Crystals of space group P4/mmm: minimum direct gap and volume per atom

Calculated values of minimum direct gap and volume per atom for 6 crystals of space group P4/mmm follow. All runs used PW91 in SIESTA 5.4.2.

| crystal | minimum direct gap (eV) | volume per atom (Å³) |
|---|---|---|
| ScAlBi2O6 | 1.0 | 12.2 |
| SrZr2PbO6 | 3.0 | 14.6 |
| BaTiAl2O6 | 0.8 | 10.6 |
| SrTi2PbO6 | 2.0 | 12.4 |
| SrHf2PbO6 | 3.1 | 14.3 |
| BaTi2PbO6 | 1.6 | 12.8 |

Minimum direct gap and volume per atom mostly rise together here. SrTi2PbO6 runs against this: its minimum direct gap is larger than that of BaTi2PbO6 (2.0 eV against 1.6 eV), but its volume per atom is smaller (12.4 Å³ against 12.8 Å³). The volume per atom ranges from 10.6 Å³ for BaTiAl2O6 to 14.6 Å³ for SrZr2PbO6.